### Table of density of states near the Fermi level, density and volume per atom for crystals of two elements

For 10 crystals of two elements, the density of states near the Fermi level, density and volume per atom were calculated with HSE06 in the unnamed code and are given below. The column for mean atomic mass is derived from the formula alone.

| crystal | DOS within 0.2 eV of the Fermi level (states/eV per atom) | mean atomic mass (u) | density (g/cm³) | volume per atom (Å³) |
|---|---|---|---|---|
| W3N2 (R-3m) | 0.38 | 115.91 | 17.194 | 11.194 |
| W5Mo3 (P4/mmm) | 0.38 | 150.88 | 15.995 | 15.664 |
| Ta3Mo2 (R-3m) | 0.56 | 146.95 | 14.495 | 16.835 |
| Ti4W5 (P-3m1) | 0.89 | 123.41 | 12.817 | 15.988 |
| Ni3Mo (Pmmn) | 0.46 | 68.01 | 9.883 | 11.427 |
| Cu4Mo (I4/m) | 0.52 | 70.03 | 9.194 | 12.648 |
| CoGe2 (rutile) | 0.28 | 68.06 | 6.958 | 16.243 |
| Ti3Mo2 (R-3m) | 0.70 | 67.10 | 6.890 | 16.172 |
| Ta2Se5 (Cmmm) | 0.49 | 108.11 | 6.390 | 28.095 |
| Ti3In (Cu3Au type) | 0.72 | 64.61 | 6.007 | 17.858 |

In the table, Ti3In has the lowest density, 6.007 g/cm³, and W3N2 the highest, 17.194 g/cm³. The density follows the mean atomic mass in most cases: a higher mean atomic mass, a higher density. Ta2Se5 has a higher mean atomic mass than Ni3Mo, 108.11 u against 68.01 u, but a lower density, 6.390 g/cm³ against 9.883 g/cm³. This runs against the trend. Volume per atom: 28.095 Å³ for Ta2Se5, 11.427 Å³ for Ni3Mo. This difference is large enough that Ta2Se5 is less dense even though its atoms are heavier. Of the entries, 3 contain tungsten. Their mean density is 15.335 g/cm³, compared with 8.545 g/cm³ for the remainder.